Elastic constant C44 and mean nearest-neighbour distance across crystals of space group P2_13, as calculated

The elastic constant C44 and mean nearest-neighbour distance shown for these 12 crystals of space group P2_13 are calculated values, obtained with PBE in the unnamed code.

```
crystal,C44 (GPa),mean nearest-neighbour distance (Å)
IrSi,87.57,2.48
AlRu,90.06,2.47
RuGe,110.02,2.47
ZrTeO,47.35,2.40
RuSi,135.40,2.39
NiSi,66.12,2.37
CoSi,120.54,2.32
SnSO,15.61,2.31
MnSi,144.23,2.28
FeSi,153.14,2.27
ZrSO,53.33,2.26
HfSO,57.86,2.25
```

In this table, elastic constant C44 and mean nearest-neighbour distance show no clear relation. At the top stands IrSi, whose mean nearest-neighbour distance of 2.48 Å is the largest in the table. At the other end lies HfSO, at 2.25 Å.